# Comparing volume per atom, formation energy and density among crystals of three elements

For 10 crystals of three elements, the volume per atom, formation energy and density were computed with PBEsol+D3. The program used was SIESTA. The table summarises the results.

```
crystal           volume per atom (Å³)  formation energy (eV/atom)  density (g/cm³)
Cd3Te2S (I-4m2)                 29.419                       -0.37             5.87
Cd2HgTe3 (Pm)                   33.541                       -0.20             6.67
Zn3Te2Se (P3m1)                 26.101                       -0.30             5.62
GaAlAs2 (Cm)                    22.872                       -0.38             4.47
Al2SeS (P6_3mc)                 22.729                       -0.82             3.01
Hg5TeSe4 (I-4m2)                29.872                       -0.17             8.04
SiSn3O8 (C2/m)                  11.111                       -1.92             6.38
MgSnO2 (P4mm)                   16.465                       -1.84             4.41
Ga5Sb4N (I-4)                   23.807                       -0.15             5.93
CdHg2S3 (Cm)                    24.634                       -0.46             6.85
```

There is a general tendency for the formation energy to be higher where the volume per atom is larger. The trend does not hold for Cd3Te2S and Ga5Sb4N. Although the volume per atom of Cd3Te2S is larger (29.419 Å³ compared with 23.807 Å³), its formation energy of -0.37 eV/atom is lower than the -0.15 eV/atom of Ga5Sb4N. The 4 crystals that contain tellurium have a mean volume per atom of 29.733 Å³, while the others have a mean of 20.270 Å³. Among these crystals, the volume per atom is largest for Cd2HgTe3 and smallest for SiSn3O8, with values of 33.541 Å³ and 11.111 Å³ respectively.